### Films with (10-10) faces: calculated mean nearest-neighbour distance and surface energy

For this exercise we took 11 films with (10-10) faces and calculated their mean nearest-neighbour distance and surface energy with PET-OMAD-S, using UPET 0.3.1. The results are in the table.

| crystal | crystal structure | film | mean nearest-neighbour distance (Å) | surface energy (J/m²) |
|---|---|---|---|---|
| Na3Bi(10-10) | P6_3/mmc | 14.0 Å | 3.051 | 0.6 |
| TiAlC2(10-10) | R-3m | 4.4 Å | 1.870 | 2.5 |
| ScInN2(10-10) | R-3m | 5.6 Å | 2.079 | 2.6 |
| TaMo3N4(10-10) | P-3m1 | 7.4 Å | 2.109 | 2.0 |
| Hf2TiN3(10-10) | P-3m1 | 8.2 Å | 2.071 | 2.9 |
| Ta2NbC3(10-10) | P-3m1 | 8.1 Å | 2.085 | 3.6 |
| LiAuSn2(10-10) | P-3m1 | 7.4 Å | 2.701 | 0.6 |
| HfTaC2(10-10) | R-3m | 5.6 Å | 2.070 | 3.9 |
| Mg5In(10-10) | P-62m | 9.6 Å | 3.098 | 0.7 |
| MgZnCdTe3(10-10) | P6_3mc | 7.7 Å | 2.676 | 0.2 |
| MgSn2Br6(10-10) | P-31m | 18.2 Å | 2.724 | 0.2 |

Two crystals with nearly equal mean nearest-neighbour distance were TaMo3N4(10-10) and HfTaC2(10-10) (2.109 Å and 2.070 Å). Even so, the surface energy of TaMo3N4(10-10) was 2.0 J/m² and that of HfTaC2(10-10) was 3.9 J/m². When we sorted the crystals by mean nearest-neighbour distance, the surface energy mostly went the other way: where the mean nearest-neighbour distance was larger, the surface energy was usually lower. The trend breaks for Mg5In(10-10) and MgZnCdTe3(10-10). Although the mean nearest-neighbour distance of Mg5In(10-10) is larger (3.098 Å, compared with 2.676 Å for MgZnCdTe3(10-10)), the surface energy of Mg5In(10-10) is higher (0.7 J/m², compared with 0.2 J/m²). Likewise, Ta2NbC3(10-10) had a larger mean nearest-neighbour distance than TiAlC2(10-10) (2.085 Å versus 1.870 Å). Its surface energy, however, was higher: we obtained 3.6 J/m² for Ta2NbC3(10-10) and 2.5 J/m² for TiAlC2(10-10).